Crystals of the WC type that contain nitrogen: lattice parameter c, formation energy, mean nearest-neighbour distance and density

For 10 crystals of the WC type that contain nitrogen, the lattice parameter c, formation energy, mean nearest-neighbour distance and density were calculated with MACE-MPA-0 using MACE 0.3.16, and the results are collected in the table below.

| crystal | c (Å) | formation energy (eV/atom) | mean nearest-neighbour distance (Å) | density (g/cm³) |
|---|---|---|---|---|
| BN | 2.194 | 1.20 | 1.7955 | 3.578 |
| GaN | 2.688 | 0.28 | 2.1709 | 6.850 |
| WN | 2.872 | −0.26 | 2.1677 | 16.698 |
| MoN | 2.863 | −0.39 | 2.1719 | 9.201 |
| CrN | 2.581 | −0.45 | 2.0120 | 6.859 |
| AlN | 2.598 | −0.71 | 2.0923 | 3.748 |
| NbN | 2.881 | −1.09 | 2.2341 | 8.133 |
| ZrN | 2.910 | −1.37 | 2.3240 | 7.038 |
| HfN | 2.873 | −1.40 | 2.2917 | 13.431 |
| TiN | 2.694 | −1.47 | 2.1461 | 5.259 |

The lattice parameter c and the mean nearest-neighbour distance tend to increase together: crystals with a larger lattice parameter c mostly show a larger mean nearest-neighbour distance. WN departs from this tendency: its lattice parameter c is larger than that of GaN (2.872 Å against 2.688 Å), yet its mean nearest-neighbour distance is smaller (2.1677 Å against 2.1709 Å). As one element is replaced by its heavier group neighbours (BN 1.7955 Å, AlN 2.0923 Å, GaN 2.1709 Å), the mean nearest-neighbour distance grows steadily.